Minimum direct gap and ionisation energy in films with (11-20) faces

The table lists the minimum direct gap and ionisation energy of 19 films with (11-20) faces. All values were calculated with r2SCAN in the unnamed plane-wave code.

```json
[
  {"crystal": "HgGeS(11-20)", "crystal structure": "P3m1", "film": "8.9 Å", "minimum direct gap (eV)": 1.278, "ionisation energy (eV)": 5.228},
  {"crystal": "AlGa2AsP2(11-20)", "crystal structure": "P3m1", "film": "5.9 Å", "minimum direct gap (eV)": 0.834, "ionisation energy (eV)": 5.643},
  {"crystal": "GaInAs2(11-20)", "crystal structure": "R3m", "film": "8.3 Å", "minimum direct gap (eV)": 1.366, "ionisation energy (eV)": 5.195},
  {"crystal": "MgCdSeS(11-20)", "crystal structure": "P3m1", "film": "8.3 Å", "minimum direct gap (eV)": 2.817, "ionisation energy (eV)": 6.526},
  {"crystal": "Zn5Te3S2(11-20)", "crystal structure": "R3m", "film": "8.2 Å", "minimum direct gap (eV)": 2.297, "ionisation energy (eV)": 5.689},
  {"crystal": "In5Sb2AsP2(11-20)", "crystal structure": "R3m", "film": "8.7 Å", "minimum direct gap (eV)": 1.181, "ionisation energy (eV)": 5.071},
  {"crystal": "AlBN2(11-20)", "crystal structure": "R3m", "film": "8.5 Å", "minimum direct gap (eV)": 3.090, "ionisation energy (eV)": 5.189},
  {"crystal": "LiAlO2(11-20)", "crystal structure": "R-3m", "film": "8.4 Å", "minimum direct gap (eV)": 4.243, "ionisation energy (eV)": 6.093},
  {"crystal": "ZnAlPS(11-20)", "crystal structure": "R3m", "film": "17.2 Å", "minimum direct gap (eV)": 2.507, "ionisation energy (eV)": 6.046},
  {"crystal": "ScInN2(11-20)", "crystal structure": "P3m1", "film": "7.1 Å", "minimum direct gap (eV)": 1.780, "ionisation energy (eV)": 4.694},
  {"crystal": "ZnTe(11-20)", "crystal structure": "P6_422", "film": "5.0 Å", "minimum direct gap (eV)": 1.384, "ionisation energy (eV)": 5.088},
  {"crystal": "Ga2AsP(11-20)", "crystal structure": "R3m", "film": "11.8 Å", "minimum direct gap (eV)": 1.750, "ionisation energy (eV)": 5.336},
  {"crystal": "InHgPSe(11-20)", "crystal structure": "R3m", "film": "8.4 Å", "minimum direct gap (eV)": 1.382, "ionisation energy (eV)": 5.668},
  {"crystal": "ScInO3(11-20)", "crystal structure": "R3c", "film": "5.4 Å", "minimum direct gap (eV)": 2.506, "ionisation energy (eV)": 6.729},
  {"crystal": "ZrGe2O6(11-20)", "crystal structure": "P-31m", "film": "9.8 Å", "minimum direct gap (eV)": 4.225, "ionisation energy (eV)": 7.852},
  {"crystal": "SrMg2As2(11-20)", "crystal structure": "P-3m1", "film": "17.6 Å", "minimum direct gap (eV)": 1.798, "ionisation energy (eV)": 4.423},
  {"crystal": "Ga2In2SbAsN2(11-20)", "crystal structure": "–", "film": "7 Å, Sb at the surface", "minimum direct gap (eV)": 0.407, "ionisation energy (eV)": 4.648},
  {"crystal": "NaLiCl2(11-20)", "crystal structure": "R-3m", "film": "7.5 Å", "minimum direct gap (eV)": 5.590, "ionisation energy (eV)": 6.875},
  {"crystal": "AlInSbN(11-20)", "crystal structure": "P3m1", "film": "7.7 Å", "minimum direct gap (eV)": 0.265, "ionisation energy (eV)": 4.808}
]
```

There is a trend between the ionisation energy and the minimum direct gap. Crystals with a higher ionisation energy mostly show a larger minimum direct gap. AlGa2AsP2(11-20) and SrMg2As2(11-20) break the pattern. The ionisation energy is 5.643 eV for AlGa2AsP2(11-20) and 4.423 eV for SrMg2As2(11-20). The minimum direct gap is 0.834 eV for AlGa2AsP2(11-20) and 1.798 eV for SrMg2As2(11-20), so that of AlGa2AsP2(11-20) is smaller.